## Crystals that contain hafnium: density and volume per atom

The table below lists the density and volume per atom of 6 crystals that contain hafnium, calculated with PBE in the unnamed code. Keep in mind that the mean atomic mass comes straight from the formula, not from the calculations.

```
crystal           density (g/cm³)  mean atomic mass (u)  volume per atom (Å³)
HfC4 (Pmmm)                  7.70                  45.3                  9.78
Hf2SnTe6 (P-31m)             6.87                 137.9                 33.34
HfH3 (P6/mmm)                7.66                  45.4                  9.84
Y2HfF (P4/mmm)               5.86                  93.8                 26.60
HfHCl3 (Pc)                  2.67                  57.2                 35.61
HfB3N (P6/mmm)               7.36                  45.0                 10.15
```

Of all the crystals listed, HfHCl3 comes out with the largest volume per atom (35.61 Å³), while HfC4 has the smallest (9.78 Å³). In general, where the density is higher, the volume per atom is smaller, with some exceptions. It does not hold for Hf2SnTe6 and Y2HfF. Here the crystal with the higher density, Hf2SnTe6 (6.87 g/cm³ against 5.86 g/cm³), is also the one whose volume per atom is larger (33.34 Å³ against 26.60 Å³). Compared with Y2HfF, Hf2SnTe6 has more volume per atom, yet it is denser. That is because its atoms weigh more on average, 137.9 u against 93.8 u. Density is mean atomic mass over volume per atom, and here the mass term wins.

The volumes here come from PBE, which usually makes them slightly too large and the densities slightly too small.